Lattice parameter c and minimum direct gap for a set of crystals of space group R-3m that contain sulfur

The following table gathers calculated lattice parameter c and minimum direct gap for 7 crystals of space group R-3m that contain sulfur. The calculations were performed in GPAW 26.7.0 at the PBE+D3(BJ) level.

```
crystal  c (Å)  minimum direct gap (eV)
Bi2Te2S  29.32                      0.2
Bi3SbS6  27.32                      0.4
Bi2S3    27.35                      0.5
In2S3    26.28                      1.0
GaS      23.08                      1.4
NaBiS2   19.95                      1.5
MgCdS2   18.33                      1.6
```

- In most cases, the crystal with the larger lattice parameter c of a given pair is the one with the smaller minimum direct gap.
- Compare Bi2S3 with Bi3SbS6: the lattice parameter c is larger for Bi2S3 (27.35 Å, against 27.32 Å), whereas the minimum direct gap is larger (0.5 eV, against 0.4 eV).
- Those crystals that contain bismuth, 4 in number, average 0.7 eV in minimum direct gap, whereas the rest average 1.3 eV.
- The extremes of minimum direct gap are found in MgCdS2 (1.6 eV) and Bi2Te2S (0.2 eV).